### Results for crystals that contain tantalum, effective hole mass and band gap

I calculated the effective hole mass and band gap of 7 crystals that contain tantalum with r2SCAN in the unnamed plane-wave code. The results are in the table.

```
crystal    structure  hole mass (mₑ)  band gap (eV)
TaAgS3           R3c            0.85           0.83
TaNbS5            P1            1.77           0.55
TaNbIn2O8         P2            2.00           3.93
Ta2O5           Cmmm            2.13           2.69
Ta5NbO15          P1            2.22           3.37
Ta2NbPO10       Pmm2            2.67           0.81
Ta3VO10           Pm            2.93           1.81
```

I see no clear link between the band gap and the effective hole mass here. The band gap ranges from 0.55 eV for TaNbS5 to 3.93 eV for TaNbIn2O8.